**Computed formation energy, volume per atom and density for crystals that contain silicon**

Calculations with LDA in Quantum ESPRESSO 7.5 gave the formation energy, volume per atom and density of 19 crystals that contain silicon, which are listed in the table.

```
crystal        structure  formation energy (eV/atom)  volume per atom (Å³)  density (g/cm³)
GaSi         zinc blende                       0.312                21.098            3.849
Cr3Si              Pm-3n                      −0.402                10.871            7.029
LaSi6               Cmcm                      −0.201                17.945            4.064
TiNi2PtSi4            Pm                      −0.508                13.213            7.426
Ni2PdPtSi2          P3m1                      −0.532                12.741           10.319
Si11Ge                C2                       0.002                19.792            2.668
TiNiRuSi2          I-4m2                      −0.618                13.383            6.546
SiGe           NiAs type                       0.290                17.276            4.840
Ti2TaSi2          P4/mbm                      −0.824                14.577            7.583
IrSi                Pnma                      −0.727                13.773           13.280
Ni4SiGe3          P2_1/m                      −0.430                12.434            8.025
BaSi2          CdI2 type                      −0.446                23.938            4.474
Ti3Co3Si2Ge          P-6                      −0.846                12.427            6.670
SiC            rock salt                       0.387                 8.027            4.147
NbSi2C3             P3m1                       0.025                11.335            4.520
CaNi2Si2          I4/mmm                      −0.723                14.451            4.910
Si3N4             P6_3/m                      −1.487                10.274            3.239
Co2RuSi3          P4/mmm                      −0.573                10.831            7.747
HfTaSi2             Pmmm                      −0.396                15.821           10.905
```

Across the entries, the volume per atom and the formation energy varied without a clear pattern between them. Across the table, the volume per atom ranged from 8.027 Å³ for SiC to 23.938 Å³ for BaSi2.